**Minimum direct gaps of crystals that contain sulfur**

The table below holds 13 crystals that contain sulfur. Its columns give the minimum direct gaps. The values come from calculations with rev-vdW-DF2 in CP2K. The crystal structures were relaxed beforehand with PBE. Unlike the other columns, the mean atomic mass is not computed. It is taken from the formula.

```
crystal    structure  mean atomic mass (u)  minimum direct gap (eV)
Li3Bi2PS6      P-3m1                    55                     0.54
Na3Bi2PS6      P-3m1                    59                     0.61
ZrAg2WS6          R3                    68                     0.63
TiAg2WS6          R3                    64                     0.64
AgGaS2         I-42d                    60                     0.74
ScInS3      P6_3/mmc                    51                     0.87
Nb2Pd3S8        Pbam                    59                     0.92
Zn3Cd2S5         R3m                    58                     1.15
Na3AsS4      P-42_1c                    34                     1.41
InPS3           Immm                    48                     1.62
KPS3            C2/m                    33                     1.80
Na6Sn2S7        C2/c                    40                     1.97
NaPS3           C2/m                    30                     2.07
```

Look at the minimum direct gap and the mean atomic mass side by side. Where the minimum direct gap is larger, the mean atomic mass is mostly lower. AgGaS2 and Li3Bi2PS6 do not fit the tendency. AgGaS2 has a larger minimum direct gap (0.74 eV, against 0.54 eV for Li3Bi2PS6). Its mean atomic mass is higher all the same (60 u, against 55 u). NaPS3 has the largest minimum direct gap here, 2.07 eV. Li3Bi2PS6 has the smallest, 0.54 eV.